## Crystals that contain tantalum: formation energy and mean nearest-neighbour distance

Listed below are 10 crystals that contain tantalum together with their formation energy and mean nearest-neighbour distance, each obtained from an LDA calculation in SIESTA.

| crystal | formation energy (eV/atom) | mean nearest-neighbour distance (Å) |
|---|---|---|
| Ta2Ag (CdI2 type) | 0.3568 | 2.60 |
| TaW4 (C2/m) | -0.0779 | 2.71 |
| Ta2RuW (Heusler) | -0.2815 | 2.73 |
| TaSi (Cmmm) | -0.3011 | 2.56 |
| TaSnSe4 (P2/m) | -0.5473 | 2.61 |
| TaW3Se8 (Imm2) | -0.5943 | 2.54 |
| TaAlIr2 (P4/mmm) | -0.8841 | 2.62 |
| TaS2 (CdI2 type) | -1.2837 | 2.44 |
| Ta2O5 (I4/mmm) | -3.0918 | 1.89 |
| ScTaO4 (Pc) | -3.6974 | 1.98 |

The formation energy ranges from -3.6974 eV/atom for ScTaO4 up to 0.3568 eV/atom for Ta2Ag. Crystals with a larger mean nearest-neighbour distance tend, on the whole, to have a higher formation energy as well. One departure from the trend involves TaAlIr2 and TaSi. The mean nearest-neighbour distance is 2.62 Å for TaAlIr2 and 2.56 Å for TaSi, whereas the formation energy is -0.8841 eV/atom and -0.3011 eV/atom respectively, so the formation energy of TaAlIr2 is lower despite its larger mean nearest-neighbour distance.